## Band gaps in a set of crystals that contain potassium

Below are 8 crystals that contain potassium. Their band gaps come from WC calculations carried out in GPAW. A relaxation with PBEsol preceded these calculations and fixed the structures. Only the mean atomic mass is taken from the formula. The other values are calculated. Band gaps calculated with WC are usually smaller than measured ones.

| crystal | structure | mean atomic mass (u) | band gap (eV) |
|---|---|---|---|
| KAsS2 | R-3m | 44.53 | 1.035 |
| CsKInAgCl6 | P4/nmm | 60.74 | 0.742 |
| K2PbF4 | I4/mmm | 51.63 | 3.413 |
| KLaTi2O6 | P4/mmm | 36.97 | 1.852 |
| K2TaNbO6 | P4/mmm | 44.80 | 1.573 |
| KLi3H8N4 | I-4 | 7.75 | 2.342 |
| KCuWN2 | P-4m2 | 62.90 | 0.000 |
| KF | rock salt | 29.05 | 6.267 |

The mean atomic mass and the band gap tend to move in opposite directions: a higher mean atomic mass usually means a smaller band gap. K2PbF4 and KAsS2 go against this tendency: K2PbF4 has the higher mean atomic mass (51.63 u against 44.53 u), yet its band gap, 3.413 eV, is larger than that of KAsS2, 1.035 eV. Among these crystals, KCuWN2 has the smallest band gap, 0.000 eV, while that of KF is largest, 6.267 eV.